# Distance to the site's neighbours and substitution energy of point defects in crystals that contain zinc

In this example we look at 12 point defects in crystals that contain zinc. For each of them the table gives the distance to the site's neighbours and substitution energy, all calculated with r2SCAN using the unnamed plane-wave code.

```
crystal      crystal structure                      defect  mean distance to neighbours (Å)  substitution energy (eV)
Mg2Zn3CdO6                  Cm   Y-doped, cell of 36 atoms                             2.14                      −0.9
MgZn4CdO6                   Cm  Ga-doped, cell of 24 atoms                             1.90                       0.0
Zn3N2                     Ia-3   P-doped, cell of 40 atoms                             2.37                       0.0
Ba3Zn2Au2P4              P-3m1  Ag-doped, cell of 44 atoms                             2.65                       0.4
Mg2ZnCdO4                   Cm  In-doped, cell of 32 atoms                             2.21                       0.5
ZrZn2              cubic Laves  Ag-doped, cell of 24 atoms                             2.63                       0.7
ZnCu2SiSe4              Pmn2_1  In-doped, cell of 32 atoms                             2.75                       1.4
ZnS                   wurtzite  Hf-doped, cell of 36 atoms                             2.48                       1.7
Zn2Si2As3P                  C2  Te-doped, cell of 32 atoms                             2.63                       1.8
ZnGa2O4                 spinel  Co-doped, cell of 28 atoms                             1.93                       1.9
Zn7CdS8                   P3m1  Ag-doped, cell of 64 atoms                             2.47                       1.9
InGaZnO4                   R3m  Au-doped, cell of 28 atoms                             2.22                       5.2
```

The distance to the site's neighbours and the substitution energy do not seem to follow each other in any clear way for the crystals listed. The distance to the site's neighbours of In-doped Mg2ZnCdO4 (2.21 Å) is almost equal to that of Au-doped InGaZnO4 (2.22 Å), and yet their values of substitution energy are clearly apart: 0.5 eV for In-doped Mg2ZnCdO4 and 5.2 eV for Au-doped InGaZnO4.